## Crystals that contain oxygen, with formation energy and maximum atomic spin moment

We calculated the formation energy and maximum atomic spin moment of 15 crystals that contain oxygen with PBE+U, using VASP 6.6.1. The table collects the results. The mean atomic mass is read off the formula. It is not an output of the calculations.

```
crystal,structure,mean atomic mass (u),formation energy (eV/atom),max. spin moment of an atom (μB)
Ba2GdSbO6,Fm-3m,65,-3.069,6.8
V2MnNiO6,P-1,31,-2.079,4.6
ScMn4AlO7,P6_3/mmc,31,-2.590,4.6
KV4Mn3O12,P1,30,-2.297,4.5
BaMn4InO7,Cmc2_1,45,-2.095,4.5
Ca3MnRu2O9,P1,35,-2.340,4.4
Li6Fe5NiO12,C2/m,24,-1.850,4.3
Na3V2FeO6,C2/m,27,-2.170,4.3
SrLu2Mn2O7,C2/m,55,-3.067,4.0
NaMn4AgO8,Pc,34,-1.775,3.9
BaSr3Mn4O12,P-6m2,41,-2.492,3.0
Cr2MoBiO8,C2/m,45,-1.932,3.0
KCaCrO3,Cmce,30,-2.316,2.8
Na4V2NiO6,C2/m,27,-1.752,1.8
Sr3VGaO7,I4mm,41,-2.832,0.0
```

The maximum atomic spin moment ranges from 0.0 μB for Sr3VGaO7 up to 6.8 μB for Ba2GdSbO6. Between the maximum atomic spin moment and the formation energy there is no clear pattern here. The 3 crystals that contain strontium have a mean maximum atomic spin moment of 2.3 μB. The others average 4.1 μB.

Not all of these crystals are necessarily makeable, and the calculations do not show which are. Some exist only on paper.